**Maximum shift of a host atom and defect formation energy of point defects in crystals that contain mercury**

Here we look at 15 point defects in crystals that contain mercury. For each of them the table gives the maximum shift of a host atom and defect formation energy, calculated with PET-OMAD-S in UPET.

<table>
<tr><th>crystal</th><th>crystal structure</th><th>defect</th><th>max. shift of a host atom (Å)</th><th>defect formation energy (eV)</th></tr>
<tr><td>Cu2HgSiTe4</td><td>I-42m</td><td>Si-on-Cu antisite, cell of 32 atoms</td><td>0.8</td><td>2.1</td></tr>
<tr><td>MgCdHgTe3</td><td>Imm2</td><td>Te vacancy (next to 2 Cd and 2 Mg), cell of 29 atoms</td><td>0.9</td><td>2.6</td></tr>
<tr><td>Cd7HgTe2Se6</td><td>Amm2</td><td>Te-on-Cd antisite (site 4 of 4), cell of 32 atoms</td><td>0.3</td><td>2.6</td></tr>
<tr><td>Zn3Hg2SeS4</td><td>R3m</td><td>S vacancy (site 2 of 4), cell of 29 atoms</td><td>0.6</td><td>1.4</td></tr>
<tr><td>LaHg2</td><td>P6/mmm</td><td>Hg vacancy, cell of 35 atoms</td><td>0.2</td><td>1.0</td></tr>
<tr><td>CdHgSeS</td><td>R3m</td><td>Hg-on-Cd antisite, cell of 28 atoms</td><td>0.0</td><td>0.8</td></tr>
<tr><td>CdHg3Te4</td><td>Pmm2</td><td>Cd-on-Hg antisite (site 1 of 4), cell of 32 atoms</td><td>0.0</td><td>-0.5</td></tr>
<tr><td>LiHg</td><td>CsCl type</td><td>H interstitial, cell of 33 atoms</td><td>0.3</td><td>0.4</td></tr>
<tr><td>Hg2TeSe</td><td>P-4m2</td><td>Hg-on-Se antisite, cell of 32 atoms</td><td>0.4</td><td>1.3</td></tr>
<tr><td>ZnCdHg2S4</td><td>Amm2</td><td>Li interstitial, cell of 33 atoms</td><td>0.1</td><td>-1.2</td></tr>
<tr><td>CdHg5Te6</td><td>P31m</td><td>Hg-on-Te antisite (site 2 of 3), cell of 36 atoms</td><td>0.4</td><td>1.3</td></tr>
<tr><td>HgPd2Sb</td><td>Heusler</td><td>Sb vacancy, cell of 31 atoms</td><td>0.2</td><td>1.1</td></tr>
<tr><td>Zn7HgTe2S6</td><td>P3m1</td><td>Zn vacancy (site 1 of 7), cell of 47 atoms</td><td>0.3</td><td>2.1</td></tr>
<tr><td>Hg2SeS</td><td>P-4m2</td><td>Se-on-S antisite, cell of 32 atoms</td><td>0.1</td><td>0.0</td></tr>
<tr><td>HgZnTe2</td><td>P-4m2</td><td>Zn vacancy, cell of 31 atoms</td><td>0.3</td><td>1.7</td></tr>
</table>

If we compare the maximum shift of a host atom with the defect formation energy, we see a general tendency for a larger maximum shift of a host atom to come with a higher defect formation energy. The S vacancy in Zn3Hg2SeS4 and the Te-on-Cd antisite in Cd7HgTe2Se6 are one example that goes against this tendency. The S vacancy in Zn3Hg2SeS4 has the larger maximum shift of a host atom (0.6 Å against 0.3 Å), but its defect formation energy is lower: 1.4 eV against 2.6 eV. The H interstitial in LiHg and the Sb vacancy in HgPd2Sb also go against the tendency. The H interstitial in LiHg has the larger maximum shift of a host atom of the two, 0.3 Å compared with 0.2 Å, but its defect formation energy of 0.4 eV is lower than the 1.1 eV of the Sb vacancy in HgPd2Sb. The mean defect formation energy is 1.7 eV for the 8 crystals that contain tellurium, and 0.5 eV for those that do not. All defects here carry no charge. Their energies are given for atoms exchanged with the pure elements.